Calculated maximum shift of a host atom and defect formation energy for point defects in crystals that contain sulfur

What follows is a table of 9 point defects in crystals that contain sulfur. The maximum shift of a host atom and defect formation energy in it were calculated at the SevenNet-l3i5+D3(BJ) level with SevenNet.

| crystal | crystal structure | defect | max. shift of a host atom (Å) | defect formation energy (eV) |
|---|---|---|---|---|
| W2Mo2Se7S | P3m1 | S-on-W antisite (site 2 of 2), cell of 36 atoms | 0.3 | 3.43 |
| HfS2 | CdI2 type | Hf interstitial, cell of 28 atoms | 0.3 | -1.96 |
| Mo2TeS3 | P3m1 | S interstitial, cell of 25 atoms | 1.6 | 0.66 |
| MoSeS | P-6m2 | H interstitial, cell of 25 atoms | 0.1 | 1.79 |
| ZrSeS | P3m1 | S vacancy, cell of 26 atoms | 0.3 | 3.09 |
| WMoSe2S2 | Pm | W-on-Mo antisite (next to 1 S and 5 Se), cell of 24 atoms | 0.0 | 0.30 |
| In4TeSe2S | P3m1 | Te vacancy, cell of 31 atoms | 0.2 | 1.48 |
| AlGaS3 | C2/m | Al interstitial, cell of 31 atoms | 2.0 | 0.89 |
| Zn6TeSe4S | P3m1 | Zn interstitial, cell of 37 atoms | 0.2 | 1.23 |

In this set, the Al interstitial in AlGaS3 has the largest maximum shift of a host atom, 2.0 Å, and the W-on-Mo antisite in WMoSe2S2 the smallest, 0.0 Å. Sorting by maximum shift of a host atom doesn't put the defect formation energy values in any recognisable order for this table. Averaged over the 6 crystals that contain selenium, the maximum shift of a host atom comes to 0.2 Å, compared with 1.3 Å for the remaining ones.

For clarity: the defects carry no charge, and the energies assume atoms are exchanged with the pure elements.